We calculated minimum direct gaps for 9 crystals of space group I4/m that contain oxygen with HSE06 in VASP, and the results are collected in the table below. Structural relaxation was done separately and earlier, with r2SCAN. Unlike the other columns, mean atomic mass follows from the chemical formula alone.

```
crystal    mean atomic mass (u)  minimum direct gap (eV)
Sr2ZrTiO6                 41.03                      4.2
La2ScAlO6                 44.58                      4.9
BaTiO3                    46.64                      4.0
Sr2HfSnO6                 56.84                      5.9
Sr2ZrPbO6                 56.97                      4.0
PbTiO3                    60.61                      3.5
Sr2HfPbO6                 65.69                      4.0
Ba2ZrPbO6                 66.91                      3.7
HfPbO3                    86.74                      3.4
```

- The minimum direct gap is largest for Sr2HfSnO6, at 5.9 eV, and smallest for HfPbO3, at 3.4 eV.
- In most cases a larger minimum direct gap goes along with a lower mean atomic mass.
- Compare Sr2HfSnO6 with Sr2ZrTiO6: Sr2HfSnO6 has the larger minimum direct gap, 5.9 eV against 4.2 eV, and still its mean atomic mass is higher, 56.84 u against 41.03 u.